Point defects in crystals that contain hydrogen and their defect formation energy, maximum shift of a host atom and outward shift of the neighbours

The table lists the defect formation energy, maximum shift of a host atom and outward shift of the neighbours of 11 point defects in crystals that contain hydrogen. All values were calculated with PET-OMat-S in UPET.

| crystal | crystal structure | defect | defect formation energy (eV) | max. shift of a host atom (Å) | mean outward shift of neighbours (Å) |
|---|---|---|---|---|---|
| TiH2 | fluorite | Ti vacancy, cell of 47 atoms | 0.6 | 0.05 | -0.050 |
| Sr2H3I | P-3m1 | H vacancy (12-fold site), cell of 23 atoms | 0.9 | 0.09 | -0.021 |
| Mn2HN | R-3m | N vacancy, cell of 27 atoms | 0.4 | 0.05 | 0.001 |
| LiMgH3 | R3c | Li-on-Mg antisite, cell of 70 atoms | 0.6 | 0.18 | 0.030 |
| LiAlH4 | I4_1/a | Li vacancy, cell of 59 atoms | 1.8 | 0.16 | 0.062 |
| LaAlH6 | R-3m | La vacancy, cell of 63 atoms | 8.6 | 0.19 | 0.117 |
| CsH | CsCl type | Cs vacancy, cell of 31 atoms | 0.8 | 0.33 | 0.122 |
| YHSe | P-6m2 | Y vacancy, cell of 23 atoms | 8.2 | 0.14 | 0.138 |
| CaH2CClO3 | C2/m | Cl vacancy, cell of 31 atoms | 2.8 | 0.28 | 0.173 |
| PbHBrO | Pnma | Pb-on-Br antisite, cell of 32 atoms | 4.1 | 0.23 | 0.189 |
| CaMg3H8 | Immm | Mg vacancy (site 1 of 2), cell of 23 atoms | 4.5 | 0.89 | 0.407 |

The defect formation energy is highest for the La vacancy in LaAlH6 (8.6 eV) and lowest for the N vacancy in Mn2HN (0.4 eV). The outward shift of the neighbours and the defect formation energy tend to rise together. A larger outward shift of the neighbours mostly goes with a higher defect formation energy. Compare the Cl vacancy in CaH2CClO3 and the La vacancy in LaAlH6. The Cl vacancy in CaH2CClO3 has a larger outward shift of the neighbours, 0.173 Å against 0.117 Å. Yet its defect formation energy is lower, 2.8 eV against 8.6 eV.

The defects are neutral. Their energies are for atoms exchanged with the pure elements.